Calculated work function, net spin moment per atom and density of states near the Fermi level are given for 10 films that contain nickel. The calculations were done with WC in SIESTA. Before these calculations, the structures had been relaxed with PBEsol.

```
crystal        crystal structure    film  work function (eV)  net moment per atom (μB)  DOS within 0.2 eV of the Fermi level (states/eV per atom)
NiPt2(0001)            CdI2 type   6.5 Å                 5.5                     0.541                                                       1.45
NiPd(001)                   C2/m   4.3 Å                 5.1                     0.549                                                       1.66
Fe2NiPt(110)                Pmmm   8.5 Å                 5.0                     1.694                                                       0.84
Fe2CoNi(110)              P4/mmm   8.1 Å                 4.7                     1.994                                                       0.75
Fe2Ni3Pt(110)             P4/mmm   7.3 Å                 4.5                     1.315                                                       1.09
FeNi2(110)                I4/mmm   8.7 Å                 4.5                     1.363                                                       0.93
CoNi4(001)                  C2/m  15.7 Å                 4.4                     0.871                                                       1.43
MnNi(110)              CsCl type   4.1 Å                 4.4                     2.248                                                       0.59
FeCo2Ni(100)               I-4m2   7.0 Å                 4.4                     1.731                                                       1.09
MnGaNi2(100)              I4/mmm   7.5 Å                 4.3                     1.057                                                       0.71
```

In most cases, a larger net spin moment per atom goes with a lower density of states near the Fermi level. Exceptions may occur. One exception is FeCo2Ni(100) compared with MnGaNi2(100): FeCo2Ni(100) has the larger net spin moment per atom of the two (1.731 μB against 1.057 μB), yet its density of states near the Fermi level is higher (1.09 states/eV per atom against 0.71 states/eV per atom).

The net spin moment per atom ranges from 0.541 μB for NiPt2(0001) to 2.248 μB for MnNi(110). Averaged over the 5 crystals that contain iron, the net spin moment per atom is 1.619 μB. Averaged over the others, it is 1.053 μB.